The values in the table below are the formation energy and volume per atom of 7 crystals of space group R3m, calculated with PBE+D3(BJ) using VASP 6.6.1.

| crystal | formation energy (eV/atom) | volume per atom (Å³) |
|---|---|---|
| SnPbSb2 | 0.181 | 40.06 |
| SnPbSbP | 0.145 | 35.88 |
| Bi2Te2Se | -0.273 | 31.65 |
| BiSb3Te5S | -0.167 | 30.41 |
| AlAuTeS | -0.321 | 25.24 |
| InSb3Se3S3 | -0.363 | 24.57 |
| InBi2SbS6 | -0.477 | 24.13 |

The formation energy follows the volume per atom fairly well, in the sense that crystals whose volume per atom is larger mostly have a higher formation energy too. An example that does not follow the pattern is Bi2Te2Se, whose volume per atom of 31.65 Å³ exceeds the 30.41 Å³ of BiSb3Te5S, while the formation energy of Bi2Te2Se (-0.273 eV/atom) is lower than that of BiSb3Te5S (-0.167 eV/atom). No crystal in the table has a formation energy above that of SnPbSb2, which is 0.181 eV/atom, or below that of InBi2SbS6, which is -0.477 eV/atom. Among the crystals that contain sulfur, of which there are 4, the mean formation energy comes to -0.332 eV/atom. The other crystals have a mean of 0.018 eV/atom.